For 17 crystals that contain aluminium, the effective hole mass and band gap below were calculated with revTPSS in VASP 6.6.1. The structures had been relaxed beforehand with a different method, PBE.

```
crystal	structure	hole mass (mₑ)	band gap (eV)
AlGaSbAs	R3m	0.11	0.456
Al7Sb3As4	R3m	0.28	0.745
Al3SbAs2	C222	0.23	0.972
Sc2AlInN4	Cm	0.49	1.331
Al2AsP	R3m	0.32	1.351
Al3As2P	P3m1	0.32	1.399
AlGa3P4	R3m	0.28	1.472
Al5AsP4	I-4	0.34	1.580
Ga3AlN4	Pm	0.51	2.092
ScAl2BN4	P3m1	1.01	2.337
Sc2AlGa3In2O12	R3	4.54	2.826
YAlO3	cubic perovskite	0.73	2.864
LaYAl2O6	P-3m1	1.64	3.375
LuYAl2O6	P-3m1	1.15	3.551
Li2Al2SiGe3O12	P1	2.38	3.767
YScAl2O6	P-3m1	1.16	3.784
TaAlSi2O8	I-4m2	1.93	3.851
```

Of these, Sc2AlGa3In2O12 has the largest effective hole mass (4.54 mₑ) and AlGaSbAs the smallest effective hole mass (0.11 mₑ). Where the band gap is larger, the effective hole mass tends to be larger as well. The tendency does not hold for YScAl2O6 against Sc2AlGa3In2O12. With a band gap of 3.784 eV against 2.826 eV, YScAl2O6 still has an effective hole mass of 1.16 mₑ, which is smaller than the 4.54 mₑ of Sc2AlGa3In2O12.